Using UPET 0.3.1 with PET-OMat-S, we calculated the elastic constant C13 and Poisson's ratio of 9 crystals of four elements. The table summarises these values.

```
crystal              C13 (GPa)  Poisson's ratio
V2CoNi2Si4 (P3m1)          128           0.3588
Ti3Ta3SiGe2 (P-62m)        126           0.2756
LaEuTi2O6 (P4/mmm)         103           0.2912
Zn2CdHgO4 (P3m1)            78           0.3820
YAl2SiGe (P-3m1)            50           0.2618
MgHg4SeS4 (R3m)             33           0.3483
NaAg2PS4 (I-42m)            33           0.3340
Na4SrSe2I2 (P4/mmm)         13           0.3468
K4CdAsP (R3m)                8           0.2924
```

Zn2CdHgO4 has the highest Poisson's ratio of the table, 0.3820. At the other end is YAl2SiGe, with 0.2618. For this set of crystals, the elastic constant C13 and the Poisson's ratio vary without any clear link between them. The elastic constant C13 of V2CoNi2Si4 (128 GPa) is close to that of Ti3Ta3SiGe2 (126 GPa). Their Poisson's ratio, however, is quite different, 0.3588 for V2CoNi2Si4 and 0.2756 for Ti3Ta3SiGe2.

It is worth remembering that not all crystals considered here are known to be makeable. Calculations of this kind cannot settle that, and some exist only on paper.